Calculations with PBE in CP2K 2026.2 gave the band gap, density and mean nearest-neighbour distance shown here for 8 crystals that contain oxygen.

| crystal | structure | band gap (eV) | density (g/cm³) | mean nearest-neighbour distance (Å) |
|---|---|---|---|---|
| Zr2HfGeO8 | I-4 | 4.089 | 6.94 | 1.9546 |
| TaNbV2O10 | P4 | 1.655 | 4.66 | 1.7395 |
| LiMoO2 | R-3m | 0.000 | 6.08 | 2.0957 |
| NbWO4 | Cmmm | 0.000 | 8.12 | 1.9971 |
| TiZnO3 | cubic perovskite | 0.000 | 4.72 | 2.0798 |
| GeC2O6 | C222 | 3.877 | 3.29 | 1.4397 |
| YCuO2 | R-3m | 2.540 | 4.85 | 1.9548 |
| NaMnO2 | C2/m | 1.136 | 3.99 | 2.0552 |

The table shows a tendency for the band gap to be smaller in crystals whose mean nearest-neighbour distance is larger. An exception is Zr2HfGeO8: its mean nearest-neighbour distance is larger than that of TaNbV2O10 (1.9546 Å against 1.7395 Å), but its band gap is larger (4.089 eV against 1.655 eV).

With PBE, calculated band gaps tend to be smaller than the measured values.